The table below gives the calculated band gap and surface energy of 9 films with (110) faces that contain sulfur, obtained with r2SCAN in VASP.

```
crystal,crystal structure,film,band gap (eV),surface energy (J/m²)
TaAgS3(110),Cmcm,9.7 Å,0.48,0.8
AlCuS2(110),I-42d,5.6 Å,1.33,0.6
ZrSeS(110),Imma,5.3 Å,1.43,0.5
Zn3SO2(110),Cmc2_1,5.1 Å,2.46,0.7
Mg2SeS(110),P4/mmm,8.0 Å,2.95,0.4
Pb7SeS6(110),C2/m,8.3 Å,1.44,0.4
SnS2(110),I-42d,8.1 Å,2.03,0.6
ReMoTe2S2(110),Imm2,10.0 Å,0.22,0.5
SrS(110),rock salt,4.2 Å,3.20,0.8
```

At the top end, SrS(110) reaches a band gap of 3.20 eV, and at the bottom end ReMoTe2S2(110) has 0.22 eV. We see no obvious link between band gap and surface energy in this set.